**Films that contain lead: mean nearest-neighbour distance, electron affinity, band gap and surface energy**

Below are 13 films that contain lead with their mean nearest-neighbour distance, electron affinity, band gap and surface energy. All values were calculated with PBEsol using VASP.

```
crystal            crystal structure    film  mean nearest-neighbour distance (Å)  electron affinity (eV)  band gap (eV)  surface energy (J/m²)
Pb2SeS(100)                   P4/nmm   4.3 Å                                2.757                    3.24           1.60                    0.3
PbS(001)                   rock salt   8.9 Å                                2.854                    3.56           0.87                    0.3
Sn2Pb3Se4S(11-20)                R3m   8.5 Å                                2.764                    3.67           0.82                    0.3
PbClF(100)                    P4/nmm  10.2 Å                                2.592                    2.93           3.45                    0.3
HgPbTeS(11-20)                   R3m   4.8 Å                                2.645                    3.49           1.71                    0.2
Sn4PbSe5(100)                 I4/mmm   8.5 Å                                2.788                    3.87           0.65                    0.3
Pb2TeSe(110)                    P4mm   6.3 Å                                2.893                    3.58           0.89                    0.2
Ca2PbO4(010)                    Pbam   9.7 Å                                2.202                    3.54           1.70                    1.1
PbTe(110)                  rock salt   9.1 Å                                3.040                    3.93           0.82                    0.3
CdPbSeS(11-20)                   R3m   8.1 Å                                2.602                    3.68           1.22                    0.4
Cd2SnPb2S5(11-20)                R3m   8.0 Å                                2.583                    3.52           1.33                    0.3
MgPb3S4(10-10)                  R-3m   3.5 Å                                2.561                    4.17           0.17                    0.5
MgSnPbSe3(11-20)                P3m1   8.3 Å                                2.692                    3.65           1.13                    0.4
```

As a tendency, a larger electron affinity goes with a smaller band gap. For CdPbSeS(11-20) and PbS(001) the order is different: CdPbSeS(11-20) has the larger electron affinity (3.68 eV versus 3.56 eV), while its band gap (1.22 eV) is larger than that of PbS(001) (0.87 eV).